# Crystals that contain germanium and their calculated mean nearest-neighbour distances

Using UPET with PET-MAD-S 1.6, the mean nearest-neighbour distances were calculated for 14 crystals that contain germanium, and the results are collected below. The mean atomic mass is not a calculated result but follows directly from the chemical formula.

```
crystal              mean atomic mass (u)  mean nearest-neighbour distance (Å)
SiGe2 (I4/mmm)                       57.8                               2.7009
Ge7Sn (Cm)                           78.4                               2.4889
GeO2 (Cc)                            34.9                               1.7383
GeSn (P-3m1)                         95.7                               2.6412
Si10Ge5Pb (P1)                       53.2                               2.3835
LiGeBO4 (I-4)                        22.1                               1.5866
Cs2TiGe3O9 (P6_3/m)                  45.0                               1.9317
Si2Ge (C2/c)                         42.9                               2.3660
Hf2Si3Ge4C (R3m)                     74.4                               2.2918
GeSnC (P3m1)                         67.8                               2.2164
La3Ge7 (Cmmm)                        92.5                               2.9373
CoPd3Si3Ge (Pm)                      66.9                               2.3747
CaZnGeSb2 (P-6m2)                    84.3                               2.7867
YRh2Ge2 (I4/mmm)                     88.0                               2.5847
```

- A larger mean nearest-neighbour distance is, for the most part, accompanied by a higher mean atomic mass.
- The tendency does not hold for SiGe2 compared with Ge7Sn. Although the mean nearest-neighbour distance of SiGe2 is larger, 2.7009 Å as opposed to 2.4889 Å, its mean atomic mass of 57.8 u is lower than the 78.4 u of Ge7Sn.
- The comparison of Si10Ge5Pb with Hf2Si3Ge4C yields a further exception. Of the two, Si10Ge5Pb has the larger mean nearest-neighbour distance, 2.3835 Å as opposed to 2.2918 Å. Its mean atomic mass, however, is lower: 53.2 u for Si10Ge5Pb against 74.4 u for Hf2Si3Ge4C.
- The largest mean nearest-neighbour distance in the table belongs to La3Ge7 (2.9373 Å). The smallest belongs to LiGeBO4 (1.5866 Å).

These results do not indicate whether each crystal can actually be prepared. Some of the crystals exist only in calculations.